For 17 point defects in crystals that contain oxygen, the change in volume per atom, distance to the site's neighbours and substitution energy were calculated with SevenNet-0 in SevenNet. The results are given below.

```
crystal,crystal structure,defect,change in volume (%),mean distance to neighbours (Å),substitution energy (eV)
CaCu2O3,Pmmn,"N-doped, cell of 48 atoms",-0.350,1.8020,3.633
CuO,P4_2/mmc,"N-doped, cell of 32 atoms",-0.382,1.8906,2.639
LaAlO3,R-3c,"Ge-doped, cell of 40 atoms",0.854,1.9141,4.657
Si3GeO8,C2/m,"F-doped, cell of 36 atoms",1.166,1.9709,0.772
Al2CuAgO4,P-6m2,"H-doped, cell of 32 atoms",0.622,1.9889,3.992
Ba2ScNbO6,Fm-3m,"Ti-doped, cell of 40 atoms",-1.350,2.0469,1.049
Y2Ti2O7,Fd-3m,"F-doped, cell of 44 atoms",1.368,2.1814,-0.534
Cd2SnO4,Pbam,"Bi-doped, cell of 28 atoms",2.255,2.2254,2.369
Zn2GeSnO6,R3,"F-doped, cell of 40 atoms",1.801,2.2637,-0.182
PtIrO4,P-42_1m,"Cl-doped, cell of 24 atoms",3.463,2.2827,1.944
HfO2,Pca2_1,"F-doped, cell of 24 atoms",1.581,2.2998,1.357
KNbO3,P4mm,"S-doped, cell of 40 atoms",3.305,2.3448,3.370
LiNbO3,R3c,"Bi-doped, cell of 40 atoms",4.681,2.3756,3.846
MgZn5O6,P31m,"Cl-doped, cell of 36 atoms",3.529,2.4032,1.936
Ba2ScTaO6,Amm2,"Cl-doped, cell of 30 atoms",3.095,2.5022,2.609
SrTiO3,cubic perovskite,"Pb-doped, cell of 35 atoms",0.256,2.8176,4.247
BaSnO3,cubic perovskite,"K-doped, cell of 35 atoms",-0.395,3.0139,3.826
```

Knowing the substitution energy of a crystal here says little about its change in volume per atom.